For 9 point defects in crystals that contain sodium, the table reports the gap between filled and empty levels and substitution energy as calculated with r2SCAN in GPAW.

| crystal | crystal structure | defect | gap between filled and empty levels (eV) | substitution energy (eV) |
|---|---|---|---|---|
| Rb2NaYF6 | Fm-3m | Sc-doped, cell of 40 atoms | 7.641 | 0.1 |
| Na5BrCl4 | R-3m | K-doped, cell of 30 atoms | 5.010 | −0.1 |
| NaAlI4 | Pnma | K-doped, cell of 24 atoms | 4.093 | −0.6 |
| Na6BrClO2 | Fm-3m | I-doped, cell of 40 atoms | 2.693 | 0.7 |
| Na2PHO4 | P2_1 | N-doped, cell of 32 atoms | 1.533 | 5.2 |
| NaMo3Se3 | P6_3/m | Li-doped, cell of 28 atoms | 0.000 | 0.4 |
| Na3BiO4 | P2/c | Hg-doped, cell of 32 atoms | 0.000 | 3.0 |
| Na4HgP2 | R-3m | Se-doped, cell of 28 atoms | 0.000 | −0.6 |
| NaIO4 | I4_1/a | Ca-doped, cell of 24 atoms | 0.000 | −3.1 |

N-doped Na2PHO4 shows the highest substitution energy in the table, at 5.2 eV, while Ca-doped NaIO4 shows the lowest substitution energy, at −3.1 eV. In these crystals, the gap between filled and empty levels does not follow the substitution energy in any clear way.

The defects considered are neutral. Their energies take the pure elements as the reservoir for exchanged atoms.